The values in the table below are the substitution energy, distance to the site's neighbours and density of states near the Fermi level of 10 iron-doped crystals, calculated with r2SCAN using VASP.

| crystal | crystal structure | defect | substitution energy (eV) | mean distance to neighbours (Å) | DOS within 0.4 eV of the Fermi level (states/eV per atom) |
|---|---|---|---|---|---|
| Nb | bcc | Fe-doped, cell of 32 atoms | 0.624 | 2.750 | 1.28 |
| AlB2 | P6/mmm | Fe-doped, cell of 24 atoms | 0.243 | 2.337 | 0.16 |
| Ta2Ni | I4/mcm | Fe-doped, cell of 24 atoms | 0.744 | 2.574 | 0.86 |
| YGa5Co | P4/mmm | Fe-doped, cell of 28 atoms | 0.688 | 2.438 | 0.31 |
| CoNi2Si6 | Immm | Fe-doped, cell of 36 atoms | 0.463 | 2.291 | 0.15 |
| TiCrN2 | P4/mmm | Fe-doped, cell of 32 atoms | 0.987 | 2.149 | 0.29 |
| AuPt3 | Cu3Au type | Fe-doped, cell of 32 atoms | -1.391 | 2.755 | 0.93 |
| CoNiSi4 | Pmmn | Fe-doped, cell of 24 atoms | 0.738 | 2.291 | 0.22 |
| PtTe2 | CdI2 type | Fe-doped, cell of 27 atoms | 1.257 | 2.569 | 0.34 |
| Cr23C6 | Fm-3m | Fe-doped, cell of 29 atoms | -0.328 | 2.472 | 0.77 |

The density of states near the Fermi level and the distance to the site's neighbours broadly go together here, so that a higher density of states near the Fermi level usually comes with a larger distance to the site's neighbours. Fe-doped TiCrN2 and Fe-doped AlB2 go against the trend. With a density of states near the Fermi level of 0.29 states/eV per atom, Fe-doped TiCrN2 lies above Fe-doped AlB2 at 0.16 states/eV per atom, while its distance to the site's neighbours is smaller, at 2.149 Å against 2.337 Å. Averaged over the 3 crystals that contain cobalt, the distance to the site's neighbours is 2.340 Å, compared with 2.515 Å for the rest. All defects here are neutral, with energies given for atoms exchanged with the pure elements.